## Calculated Young's modulus, longitudinal speed of sound, density and band gap for crystals that contain titanium

Listed below are 8 crystals that contain titanium with their Young's modulus, longitudinal speed of sound, density and band gap, all calculated in VASP with PBE.

```
crystal       structure  Young's modulus (GPa)  longitudinal speed of sound (km/s)  density (g/cm³)  band gap (eV)
LiTi2BiO6          Pmm2                     70                                4.52              4.9            2.7
TiC         zinc blende                    108                                7.56              3.8            0.5
TiZn               R-3m                    111                                5.06              5.9            0.0
TiO               Pm-3m                    137                                7.63              4.7            0.0
BaSrZrTiO6         Pmmm                    234                                7.12              5.6            2.3
Ti2PdPtSi2       Pmn2_1                    235                                5.98              8.4            0.0
TiNi3        Cu3Au type                    240                                6.30              7.9            0.0
MgTiB4             Immm                    420                               11.17              3.5            0.0
```

As a rule, the density is lower where the longitudinal speed of sound is higher, with some exceptions. TiNi3 runs against this: its longitudinal speed of sound is higher than that of LiTi2BiO6 (6.30 km/s against 4.52 km/s), yet its density is higher (7.9 g/cm³ against 4.9 g/cm³). At 11.17 km/s, the longitudinal speed of sound of MgTiB4 is the highest in the table. That of LiTi2BiO6, at 4.52 km/s, is the lowest.